# Computed values of maximum atomic spin moment and Fermi velocity for crystals of three elements

Calculations with r2SCAN in Quantum ESPRESSO 7.5 give the maximum atomic spin moment and Fermi velocity listed below for 12 crystals of three elements. The crystal structures had been relaxed with PBEsol before these calculations.

| crystal | max. spin moment of an atom (μB) | mean Fermi velocity (×10⁵ m/s) |
|---|---|---|
| CoNiSi (half-Heusler) | 1.75 | 2.3 |
| FePtB2 (Amm2) | 2.04 | 3.6 |
| Co2NiPt (P4/mmm) | 2.14 | 3.9 |
| MnFe2Si (Heusler) | 2.54 | 3.0 |
| TaCrN2 (P4/mmm) | 2.80 | 6.9 |
| Mn2FeNi (P4mm) | 2.91 | 2.5 |
| Fe2NiPt (P4/mmm) | 3.20 | 4.8 |
| MnRu2Si (Heusler) | 3.36 | 3.8 |
| MnNi2Si (Heusler) | 3.70 | 5.8 |
| Mn2NiPt (P4/mmm) | 3.93 | 7.7 |
| TiMnHg2 (P4/mmm) | 4.21 | 5.7 |
| BaMnAu2 (P4/mmm) | 4.35 | 5.1 |

Among these crystals, the maximum atomic spin moment of BaMnAu2 is the largest, at 4.35 μB. That of CoNiSi is the smallest, at 1.75 μB. As a general tendency, the maximum atomic spin moment is larger where the Fermi velocity is higher. The tendency does not hold for every pair. For Co2NiPt, the Fermi velocity is higher than for Mn2FeNi (3.9 ×10⁵ m/s and 2.5 ×10⁵ m/s), but the maximum atomic spin moment is smaller (2.14 μB and 2.91 μB). A further exception is TaCrN2. Its Fermi velocity of 6.9 ×10⁵ m/s is higher than the 3.8 ×10⁵ m/s of MnRu2Si, yet its maximum atomic spin moment, 2.80 μB, is smaller than that of MnRu2Si (3.36 μB). For the 7 crystals that contain manganese, the maximum atomic spin moment averages 3.57 μB. The other crystals average 2.39 μB.